Computed surface energy, band gap, electron affinity and mean nearest-neighbour distance across films with (100) faces

The table below lists the surface energy, band gap, electron affinity and mean nearest-neighbour distance of 10 films with (100) faces, all calculated with r2SCAN in VASP.

| crystal | crystal structure | film | surface energy (J/m²) | band gap (eV) | electron affinity (eV) | mean nearest-neighbour distance (Å) |
|---|---|---|---|---|---|---|
| Pb4Te3S(100) | C2/m | 21.8 Å | 0.399 | 1.1 | 4.192 | 3.00 |
| BaClF(100) | P4/nmm | 8.7 Å | 0.483 | 5.9 | 0.711 | 2.75 |
| La2BiN(100) | P4/nmm | 4.8 Å | 0.749 | 0.9 | 2.286 | 2.48 |
| ZnCd2SeS2(100) | I-4m2 | 6.1 Å | 0.462 | 1.9 | 3.893 | 2.43 |
| Ga2In3P5(100) | I-4m2 | 4.0 Å | 0.615 | 1.7 | 3.836 | 2.39 |
| Sr2ZrTiO6(100) | I4/m | 11.2 Å | 1.209 | 3.4 | 2.917 | 2.05 |
| HfSnO4(100) | C2/m | 10.5 Å | 1.375 | 2.4 | 3.753 | 2.04 |
| NbVO4(100) | P-42_1m | 9.4 Å | 1.122 | 0.5 | 5.102 | 1.90 |
| GeO2(100) | rutile | 6.6 Å | 1.222 | 3.0 | 5.872 | 1.84 |
| ZrBN2Cl(100) | I-4m2 | 5.9 Å | 0.757 | 2.1 | 4.091 | 1.74 |

At one end of the range lies Pb4Te3S(100), with a mean nearest-neighbour distance of 3.00 Å. At the other lies ZrBN2Cl(100), with 1.74 Å. Where the mean nearest-neighbour distance is larger, the surface energy is mostly lower. HfSnO4(100) and ZrBN2Cl(100) run against this tendency: the mean nearest-neighbour distance of HfSnO4(100) is larger (2.04 Å against 1.74 Å), yet its surface energy is higher (1.375 J/m² against 0.757 J/m²).